**Data: gap between filled and empty levels, distance to the site's neighbours and substitution energy of point defects in crystals that contain arsenic**

Calculated gap between filled and empty levels, distance to the site's neighbours and substitution energy of 6 point defects in crystals that contain arsenic are given below. Method: r2SCAN+D4. Program: unnamed code.

| crystal | crystal structure | defect | gap between filled and empty levels (eV) | mean distance to neighbours (Å) | substitution energy (eV) |
|---|---|---|---|---|---|
| Zn2AsHO5 | P-1 | Si-doped, cell of 36 atoms | 0.1 | 1.63 | -2.451 |
| Ag3AsS4 | Pmn2_1 | Se-doped, cell of 32 atoms | 0.9 | 2.58 | 0.239 |
| Al4SbAs2P | P-42m | N-doped, cell of 64 atoms | 0.8 | 2.02 | 0.369 |
| AlGaBAs3 | P3m1 | Zn-doped, cell of 54 atoms | 0.0 | 2.38 | 0.694 |
| Ga2CuAsSe2 | I-4m2 | Cl-doped, cell of 30 atoms | 0.0 | 2.62 | 0.946 |
| ZnInAsSe | R3m | Ga-doped, cell of 28 atoms | 0.0 | 2.61 | 1.260 |

In most cases, the higher the substitution energy, the smaller the gap between filled and empty levels. Compare Se-doped Ag3AsS4 and Si-doped Zn2AsHO5: substitution energy 0.239 eV against -2.451 eV, gap between filled and empty levels 0.9 eV against 0.1 eV. Here the higher substitution energy comes with a gap between filled and empty levels that is larger. The defects are neutral. Energies refer to atoms exchanged with the pure elements.